### Computed elastic constant C11, lattice parameter a and elastic constant C12 for crystals with the rock-salt structure

For 10 crystals with the rock-salt structure we calculated the elastic constant C11, lattice parameter a and elastic constant C12 with LAK, using VASP 6.6.1. The results are collected in the table below.

\begin{tabular}{lrrr}
\hline
crystal & C11 (GPa) & a (Å) & C12 (GPa) \\
\hline
ZnO & 267.57 & 4.325 & 150.99 \\
GaN & 279.59 & 4.251 & 136.86 \\
NiO & 424.91 & 4.239 & 131.87 \\
TiN & 580.89 & 4.274 & 123.89 \\
HfN & 593.19 & 4.548 & 118.45 \\
ZrN & 527.33 & 4.628 & 112.55 \\
YN & 322.68 & 4.938 & 88.63 \\
LaP & 159.21 & 6.127 & 33.39 \\
NaCl & 63.40 & 5.547 & 17.29 \\
NaBr & 75.40 & 5.872 & 15.29 \\
\hline
\end{tabular}

Broadly speaking, the elastic constant C12 and the lattice parameter a move in opposite directions: where the former is higher, the latter is usually smaller. This tendency is not without exceptions. ZnO has a higher elastic constant C12 than NiO (150.99 GPa against 131.87 GPa), yet its lattice parameter a is larger (4.325 Å against 4.239 Å). Of the crystals considered, LaP has the largest lattice parameter a, at 6.127 Å, whereas NiO, at 4.239 Å, has the smallest.